Results for films with (001) faces that contain oxygen: electron affinity and band gap

The table below lists the electron affinity and band gap of 9 films with (001) faces that contain oxygen, which we calculate with PBE in Quantum ESPRESSO 7.5.

```
crystal        crystal structure                     film  electron affinity (eV)  band gap (eV)
ScTaO4(001)                 P2/c                   10.3 Å                   3.373            3.3
LiO2(001)                   Pnnm                    5.3 Å                   4.249            0.4
GeO2(001)                 rutile                    5.8 Å                   5.938            2.2
LaNbO4(001)               I4_1/a                   14.7 Å                   2.962            4.0
CaO(001)               rock salt                   14.5 Å                   1.139            2.9
KIO4(001)                 I4_1/a                    9.7 Å                   5.248            2.5
LuTaO4(001)                 P2/c                    7.9 Å                   3.072            3.2
SrMoO4(001)               I4_1/a                    9.1 Å                   3.534            3.7
Ba2Sr3O5(001)                  –  13 Å, Ba at the surface                   1.066            1.2
```

Comparing the electron affinity with the band gap, we see no consistent pattern in this table. The electron affinity is largest for GeO2(001), at 5.938 eV, and smallest for Ba2Sr3O5(001), at 1.066 eV.